Let us work through a set of 7 crystals of space group P-4m2. Their lattice parameter c and density were calculated with VASP at the rVV10 level and are listed below.

| crystal | c (Å) | density (g/cm³) |
|---|---|---|
| W7Mo | 5.1002 | 17.1 |
| RuW7 | 5.1078 | 17.4 |
| HfMoN2F2 | 5.1410 | 8.3 |
| TaW7 | 5.1442 | 17.9 |
| ZnCoSe2 | 5.3890 | 5.4 |
| Zn2SeS | 5.6082 | 4.5 |
| GaAlAs2 | 5.7667 | 4.2 |

In most rows, the density is lower when the lattice parameter c is larger. This is a tendency rather than a strict rule. An exception appears with TaW7 and W7Mo. Although TaW7 has the larger lattice parameter c (5.1442 Å against 5.1002 Å), its density of 17.9 g/cm³ is higher than the 17.1 g/cm³ of W7Mo.